## Band gaps in a set of crystals with the wurtzite structure

For 15 crystals with the wurtzite structure, the table gives the band gaps. These values come from calculations with HSEsol, carried out in VASP. The geometry of each crystal comes from an earlier relaxation with PBEsol. The mean atomic mass is not a calculated result. It follows directly from the formula.

| crystal | mean atomic mass (u) | band gap (eV) |
|---|---|---|
| BN | 12 | 6.401 |
| MgO | 20 | 4.990 |
| AlN | 20 | 5.441 |
| BP | 21 | 1.563 |
| AlP | 29 | 2.592 |
| ZnO | 41 | 2.408 |
| ZnS | 49 | 3.393 |
| CdO | 64 | 1.004 |
| SnC | 65 | 1.843 |
| AgCl | 72 | 2.505 |
| AgBr | 94 | 2.239 |
| AuH | 99 | 0.000 |
| HgS | 116 | 0.404 |
| AgI | 117 | 2.377 |
| HgSe | 140 | 0.000 |

On the whole, crystals with a larger band gap have a lower mean atomic mass, though there are exceptions. AgCl does not fit this tendency: its band gap is larger than that of BP (2.505 eV against 1.563 eV), yet its mean atomic mass is higher (72 u against 21 u). Compare ZnO with AgI. The band gap is almost equal (2.408 eV against 2.377 eV), while the mean atomic mass is 41 u for the one and 117 u for the other.